**The band gap, mean nearest-neighbour distance and surface energy of films with (110) faces that contain tin**

For each of 13 films with (110) faces that contain tin, the table gives the band gap, mean nearest-neighbour distance and surface energy, computed with r2SCAN using the VASP code.

| crystal | crystal structure | film | band gap (eV) | mean nearest-neighbour distance (Å) | surface energy (J/m²) |
|---|---|---|---|---|---|
| CdSnAs2(110) | I-42d | 6.5 Å | 0.555 | 2.5985 | 0.59 |
| WSnTe4(110) | Imma | 8.4 Å | 0.000 | 2.7022 | 0.12 |
| CdSnP2(110) | I-42d | 6.3 Å | 0.757 | 2.4915 | 0.73 |
| Cs2SnCl6(110) | Fm-3m | 3.7 Å | 3.684 | 2.6851 | 0.14 |
| Sn4PbSe5(110) | I4/mmm | 6.0 Å | 1.055 | 2.7292 | 0.08 |
| HfSnO4(110) | I4_1md | 7.3 Å | 2.917 | 1.9981 | 1.53 |
| TiSnS4(110) | Imma | 5.0 Å | 1.188 | 2.3494 | 0.35 |
| PdSn4(110) | Ccce | 5.6 Å | 0.000 | 2.6951 | 0.49 |
| ZnSnAs2(110) | I-42d | 4.1 Å | 1.141 | 2.4665 | 0.56 |
| SnPbTe2(110) | P4/mmm | 9.5 Å | 0.462 | 3.1155 | 0.25 |
| AuSn(110) | P4/mmm | 4.9 Å | 0.000 | 2.9072 | 0.39 |
| ZrSnS4(110) | Imma | 5.1 Å | 1.597 | 2.3938 | 0.40 |
| Cd2Sn3O8(110) | C2/m | 10.9 Å | 1.518 | 2.0582 | 1.17 |

HfSnO4(110) has the highest surface energy in the table, 1.53 J/m², and Sn4PbSe5(110) the lowest surface energy, 0.08 J/m². A larger mean nearest-neighbour distance tends to go with a lower surface energy in this table. One pair that breaks the pattern is CdSnAs2(110) and TiSnS4(110). Although CdSnAs2(110) has a larger mean nearest-neighbour distance (2.5985 Å, compared with 2.3494 Å for TiSnS4(110)), its surface energy is higher (0.59 J/m², compared with 0.35 J/m²).